Crystals that contain zirconium: formation energy, mean nearest-neighbour distance and density

For this table we took 8 crystals that contain zirconium and ran r2SCAN calculations in VASP 6.6.1 to get their formation energy, mean nearest-neighbour distance and density.

```
crystal     structure  formation energy (eV/atom)  mean nearest-neighbour distance (Å)  density (g/cm³)
ZrHf3Re8         P3m1                       −0.45                                 2.73            17.11
Zr3W3C5            Cm                       −0.55                                 2.12            10.65
Zr3WO8             P1                       −3.23                                 2.06             7.06
Zr3N2            R-3c                       −1.62                                 2.27             6.92
Zr2TiWSi4        Pmm2                       −0.41                                 2.58             6.58
Zr5Ge3PbC3       P3m1                       −0.12                                 2.36             6.11
BaSrZrO4         Cmcm                       −3.42                                 2.21             5.55
ZrVF6           Fm-3m                       −3.69                                 2.02             3.15
```

The highest formation energy in the table belonged to Zr5Ge3PbC3 (−0.12 eV/atom), and the lowest formation energy belonged to ZrVF6 (−3.69 eV/atom). There was a rough trend: a higher formation energy tended to come with a larger mean nearest-neighbour distance. One exception was Zr5Ge3PbC3 against ZrHf3Re8. Zr5Ge3PbC3 had the higher formation energy (−0.12 eV/atom against −0.45 eV/atom), yet its mean nearest-neighbour distance was smaller, 2.36 Å against 2.73 Å.